The table lists the density of states near the Fermi level and substitution energy of 15 lead-doped crystals, calculated with PBEsol in VASP.

```
crystal     crystal structure                      defect  DOS within 0.4 eV of the Fermi level (states/eV per atom)  substitution energy (eV)
Cr2AlC               P6_3/mmc  Pb-doped, cell of 32 atoms                                                      0.900                     2.303
HfTiN                    Cmmm  Pb-doped, cell of 24 atoms                                                      0.520                     4.635
CsBi2             cubic Laves  Pb-doped, cell of 24 atoms                                                      0.471                     0.135
AlNi2AuSb2                R3m  Pb-doped, cell of 24 atoms                                                      0.416                     0.844
GaW3                    Pm-3n  Pb-doped, cell of 32 atoms                                                      0.411                     2.977
InAg3              Cu3Au type  Pb-doped, cell of 32 atoms                                                      0.325                     0.716
Zr5HfN6                   P-1  Pb-doped, cell of 24 atoms                                                      0.301                     6.918
ZrHfN2                   R-3m  Pb-doped, cell of 28 atoms                                                      0.290                     6.890
Hf2Ta3NbC6               P2/m  Pb-doped, cell of 24 atoms                                                      0.273                     7.527
Al3S4                   Fd-3m  Pb-doped, cell of 28 atoms                                                      0.213                     1.682
Li5In4                  P-3m1  Pb-doped, cell of 36 atoms                                                      0.171                     0.306
Ga2InBi2Sb               P3m1  Pb-doped, cell of 24 atoms                                                      0.160                     0.561
GaInAsN                  P3m1  Pb-doped, cell of 36 atoms                                                      0.158                     1.090
In5P3N2                   R3m  Pb-doped, cell of 30 atoms                                                      0.110                     1.141
Al3Ga3PN5                P3m1  Pb-doped, cell of 36 atoms                                                      0.088                     4.770
```

The highest substitution energy in the table belongs to Pb-doped Hf2Ta3NbC6, the lowest substitution energy to Pb-doped CsBi2. The table shows no clear relation between density of states near the Fermi level and substitution energy.

Each defect is neutral, and its energy is stated for exchange of atoms with the pure elements.